Calculations with PBE in the unnamed plane-wave code gave the maximum shift of a host atom and density of states near the Fermi level for 13 tin vacancies in crystals that contain tin, which are tabulated below.

| crystal | crystal structure | defect | max. shift of a host atom (Å) | DOS within 0.4 eV of the Fermi level (states/eV per atom) |
|---|---|---|---|---|
| Si3Sn | C2 | Sn vacancy, cell of 31 atoms | 1.86 | 0.2 |
| Si2GeSn | R3m | Sn vacancy, cell of 51 atoms | 0.69 | 0.2 |
| SiGe2Sn | Pm | Sn vacancy (site 1 of 3), cell of 23 atoms | 0.68 | 0.3 |
| Si4Ge3Sn | P3m1 | Sn vacancy, cell of 31 atoms | 0.61 | 0.2 |
| Ge7Sn | Amm2 | Sn vacancy, cell of 31 atoms | 0.61 | 0.2 |
| Si2Ge5Sn | P3m1 | Sn vacancy, cell of 31 atoms | 0.59 | 0.2 |
| GeSn2C | R3m | Sn vacancy (3-fold site), cell of 27 atoms | 0.57 | 0.3 |
| AlCu3Ag3Sn | Pm | Sn vacancy, cell of 31 atoms | 0.47 | 0.3 |
| GeSn | Fmmm | Sn vacancy, +3% biaxial strain in the (001) plane, cell of 35 atoms | 0.36 | 0.5 |
| NiCu5Sn2 | Pmm2 | Sn vacancy (site 1 of 2), cell of 31 atoms | 0.17 | 0.4 |
| Ni7Sn4 | P-6m2 | Sn vacancy (8-fold site), cell of 32 atoms | 0.13 | 0.7 |
| CuAg11Sn4 | Fmm2 | Sn vacancy (site 1 of 2), cell of 31 atoms | 0.11 | 0.3 |
| AlAg6Sn | Pmm2 | Sn vacancy, cell of 31 atoms | 0.08 | 0.3 |

In general, a higher density of states near the Fermi level went together with a smaller maximum shift of a host atom, although not in every case. Against this tendency, the density of states near the Fermi level of the Sn vacancy in GeSn (0.5 states/eV per atom) exceeded that of the Sn vacancy in AlAg6Sn (0.3 states/eV per atom), while the maximum shift of a host atom of the Sn vacancy in GeSn, at 0.36 Å, was larger than that of the Sn vacancy in AlAg6Sn, at 0.08 Å. The trend was likewise not followed by the Sn vacancy in SiGe2Sn relative to the Sn vacancy in Si2Ge5Sn. The density of states near the Fermi level was 0.3 states/eV per atom for the Sn vacancy in SiGe2Sn and 0.2 states/eV per atom for the Sn vacancy in Si2Ge5Sn, while the maximum shift of a host atom was 0.68 Å for the Sn vacancy in SiGe2Sn and 0.59 Å for the Sn vacancy in Si2Ge5Sn, so a higher density of states near the Fermi level was paired with a maximum shift of a host atom that was larger. Averaged over the 5 crystals that contain silicon, the maximum shift of a host atom was 0.89 Å. The remaining crystals averaged 0.31 Å. Of the crystals listed, the Sn vacancy in Si3Sn had the largest maximum shift of a host atom (1.86 Å) and the Sn vacancy in AlAg6Sn the smallest (0.08 Å).